## Computed maximum shift of a host atom and gap between filled and empty levels for point defects in crystals that contain tin

The table lists maximum shift of a host atom and gap between filled and empty levels for 8 point defects in crystals that contain tin, all computed with r2SCAN in VASP.

\begin{tabular}{lrrrr}
\hline
crystal & crystal structure & defect & max. shift of a host atom (Å) & gap between filled and empty levels (eV) \\
\hline
Ge5Sn & Cm & Sn vacancy (site 2 of 2), cell of 35 atoms & 0.6 & 0.0 \\
SnSiO4 & Cmmm & Si vacancy, cell of 23 atoms & 0.4 & 0.0 \\
Si3SnO8 & Immm & Si vacancy (site 1 of 2), cell of 35 atoms & 0.3 & 0.0 \\
Sn2Pb3S5 & C2/m & Pb vacancy (site 2 of 2), cell of 29 atoms & 0.2 & 0.0 \\
Sn3N4 & Fd-3m & Sn vacancy (6-fold site), cell of 27 atoms & 0.2 & 0.0 \\
SnPb4Te3Se2 & R3m & Te vacancy (site 3 of 3), cell of 29 atoms & 0.5 & 0.7 \\
Ba2ZrSnO6 & P4/mmm & Zr interstitial, cell of 31 atoms & 2.2 & 1.0 \\
SiGeSnN4 & Pm & Ge-on-Si antisite (site 1 of 2), cell of 28 atoms & 0.1 & 2.2 \\
\hline
\end{tabular}

The maximum shift of a host atom says little about the gap between filled and empty levels here.